Computed effective electron mass, band gap, mean nearest-neighbour distance and effective hole mass for a set of crystals of space group P3m1

The table holds effective electron mass, band gap, mean nearest-neighbour distance and effective hole mass for 11 crystals of space group P3m1. The values come from r2SCAN+D3(BJ) calculations run in the unnamed plane-wave code.

| crystal | electron mass (mₑ) | band gap (eV) | mean nearest-neighbour distance (Å) | hole mass (mₑ) |
|---|---|---|---|---|
| ScAlTe3 | 0.571 | 0.601 | 2.748 | 0.5 |
| SiSeS | 0.347 | 1.010 | 2.368 | 0.5 |
| ZrSn2SeS5 | 0.641 | 1.003 | 2.585 | 0.6 |
| AlGa2As3 | 0.083 | 1.377 | 2.442 | 0.2 |
| InAlN2 | 0.176 | 1.396 | 1.945 | 0.5 |
| Sn4Se7S | 0.598 | 0.999 | 2.671 | 0.6 |
| AlGa2P3 | 0.382 | 1.762 | 2.352 | 0.3 |
| Hf4PtSe8S2 | 0.523 | 0.575 | 2.610 | 1.6 |
| AlGa2Sb3 | 0.055 | 0.769 | 2.644 | 0.1 |
| AlGaTe2 | 0.370 | 0.941 | 2.570 | 0.4 |
| GeC | 0.422 | 2.372 | 1.970 | 0.4 |

The tendency is clear but not strict: a larger band gap usually means a smaller mean nearest-neighbour distance. Sn4Se7S and Hf4PtSe8S2 do not fit. The band gap is larger for Sn4Se7S (0.999 eV against 0.575 eV), while the mean nearest-neighbour distance of Sn4Se7S is larger (2.671 Å against 2.610 Å). Nearly equal band gap does not mean nearly equal mean nearest-neighbour distance. For AlGa2As3 and InAlN2 the band gap is 1.377 eV and 1.396 eV, the mean nearest-neighbour distance 2.442 Å and 1.945 Å.